Here we look at 9 crystals of space group P3m1 that contain sulfur. Their density, mean nearest-neighbour distance, formation energy and minimum direct gap were calculated with LDA in SIESTA 5.4.2 and are given in the table.

```
crystal     density (g/cm³)  mean nearest-neighbour distance (Å)  formation energy (eV/atom)  minimum direct gap (eV)
MgZn2CdS4             3.904                               2.3566                     -0.9758                    1.795
MgPbS2                4.457                               2.5373                     -0.9082                    1.435
Zn6SeS5               4.489                               2.3171                     -0.8143                    1.789
Cd6SeS5               5.146                               2.5065                     -0.6811                    0.790
MgZn5Te5S             5.365                               2.5350                     -0.4059                    0.712
CdPbS2                5.575                               2.5803                     -0.5012                    1.718
HgPbS2                6.726                               2.6014                     -0.3090                    1.156
Mo4TeSe5S2            6.884                               2.5125                     -0.7275                    0.532
W3MoSeS7              7.601                               2.4034                     -1.0735                    1.644
```

Crystals with a larger mean nearest-neighbour distance mostly have a higher formation energy as well. Not every pair fits. MgPbS2 has a mean nearest-neighbour distance of 2.5373 Å and Cd6SeS5 one of 2.5065 Å, so the mean nearest-neighbour distance of MgPbS2 is larger, but the formation energy of MgPbS2 is lower: -0.9082 eV/atom, compared with -0.6811 eV/atom for Cd6SeS5. The largest mean nearest-neighbour distance belongs to HgPbS2 (2.6014 Å). The smallest mean nearest-neighbour distance belongs to Zn6SeS5 (2.3171 Å).